Calculations with PBEsol in the unnamed code were carried out for 8 chlorine-doped crystals, and the resulting maximum gap near the Fermi level, change in volume per atom and distance to the site's neighbours are tabulated below.

```
crystal    crystal structure                      defect  max. gap near the Fermi level (eV)  change in volume (%)  mean distance to neighbours (Å)
GaInS2                Pmn2_1  Cl-doped, cell of 32 atoms                               0.735                -2.271                             2.69
MgSe             zinc blende  Cl-doped, cell of 54 atoms                               2.403                -0.111                             2.68
AlAs             zinc blende  Cl-doped, cell of 54 atoms                               1.185                 0.175                             2.64
Mg2SeS                 P-4m2  Cl-doped, cell of 32 atoms                               2.486                 0.692                             2.64
AgBr                wurtzite  Cl-doped, cell of 48 atoms                               0.914                -0.526                             2.56
Zn5Se2S3                 R3m  Cl-doped, cell of 30 atoms                               1.198                 2.542                             2.56
Al4SnO8                 C2/m  Cl-doped, cell of 39 atoms                               3.001                 3.960                             2.43
ZnAg2SiO4                 Pc  Cl-doped, cell of 32 atoms                               0.394                 4.395                             2.21
```

Sorting by the maximum gap near the Fermi level does not bring the change in volume per atom into any recognisable order.